Using Quantum ESPRESSO 7.5 with HSE06, I calculated the minimum direct gaps of 9 crystals with the rock-salt structure, as listed below. The geometries came from an earlier relaxation with PBEsol. The mean atomic mass was not a result of the calculations but followed from the formula.

```
crystal  mean atomic mass (u)  minimum direct gap (eV)
YN                      51.46                    1.477
KCl                     37.27                    6.500
NaH                     12.00                    5.816
NaBr                    51.45                    5.301
LiCl                    21.20                    7.852
SrS                     59.84                    3.924
CaS                     36.07                    4.273
ZnO                     40.69                    3.762
LuN                     94.49                    1.687
```

Crystals with a higher mean atomic mass mostly had a smaller minimum direct gap. One exception was KCl: its mean atomic mass was higher than that of NaH (37.27 u against 12.00 u), yet its minimum direct gap was larger (6.500 eV against 5.816 eV).

LiCl had the largest minimum direct gap in the table (7.852 eV), and YN had the smallest minimum direct gap (1.477 eV). With almost equal mean atomic mass, 51.46 u for YN and 51.45 u for NaBr, the two still differed clearly in minimum direct gap, 1.477 eV against 5.301 eV.